## Computed electron affinity and ionisation energy for films with (11-20) faces

Calculations with PBEsol, carried out in SIESTA, provided the electron affinity and ionisation energy of the 9 films with (11-20) faces given in the table. The structures used here were obtained from a previous relaxation with PBE.

| crystal | crystal structure | film | electron affinity (eV) | ionisation energy (eV) |
|---|---|---|---|---|
| AlGa2Sb3(11-20) | P3m1 | 6.6 Å | 4.5 | 4.64 |
| Zr2Co2SbP(11-20) | R3m | 4.2 Å | 3.2 | 3.30 |
| AlIn2Sb2As(11-20) | P3m1 | 4.5 Å | 3.6 | 4.97 |
| PdPtF6(11-20) | R-3 | 7.9 Å | 7.7 | 7.81 |
| CsKPtBr3Cl3(11-20) | R3m | 11.2 Å | 5.0 | 6.49 |
| MgRuN2(11-20) | R3m | 8.2 Å | 3.6 | 3.66 |
| RbLuSO(11-20) | R3m | 3.7 Å | 1.6 | 4.57 |
| Rb2LiFeF6(11-20) | P-3m1 | 9.1 Å | 5.0 | 5.72 |
| Zn4CdSeS4(11-20) | R3m | 7.9 Å | 3.8 | 5.99 |

The ionisation energies and electron affinities in the table are broadly correlated: crystals with a higher ionisation energy mostly show a larger electron affinity. One deviation from the trend is found when AlIn2Sb2As(11-20) is compared with AlGa2Sb3(11-20): with a higher ionisation energy (4.97 eV against 4.64 eV), AlIn2Sb2As(11-20) nevertheless has an electron affinity that is smaller (3.6 eV against 4.5 eV). The ionisation energy of AlGa2Sb3(11-20) is 4.64 eV, close to the 4.57 eV of RbLuSO(11-20), whereas the electron affinity is 4.5 eV for AlGa2Sb3(11-20) and 1.6 eV for RbLuSO(11-20).